For 9 crystals of space group R3m, Fermi velocity, density and volume per atom were calculated with PBEsol using SIESTA 5.4.2. The results are given below. Mean atomic mass is given for reference and is fixed by the formula of each crystal.

```
crystal,mean Fermi velocity (×10⁵ m/s),density (g/cm³),mean atomic mass (u),volume per atom (Å³)
TaZnSb2,2.1,7.03,122.46,28.95
ZrPbPI,2.4,6.73,114.07,28.16
CoSnSb2,3.9,6.37,105.29,27.46
InCuTeS,3.4,5.39,84.51,26.04
GaInSbN,5.3,6.10,80.08,21.81
HfGeSnC,7.2,7.69,95.46,20.63
CdRuP2,3.7,5.57,68.86,20.51
NiAgPCl,2.3,6.01,58.25,16.10
NbMoCN,5.2,8.36,53.72,10.67
```

Where the mean atomic mass is higher, the volume per atom is usually larger too. HfGeSnC and InCuTeS do not follow this tendency. HfGeSnC has the higher mean atomic mass (95.46 u against 84.51 u), but its volume per atom is smaller (20.63 Å³ against 26.04 Å³). The volume per atom ranges from 10.67 Å³ for NbMoCN to 28.95 Å³ for TaZnSb2. Of the crystals listed, 3 contain antimony. Their mean volume per atom is 26.07 Å³, against 20.35 Å³ for the others.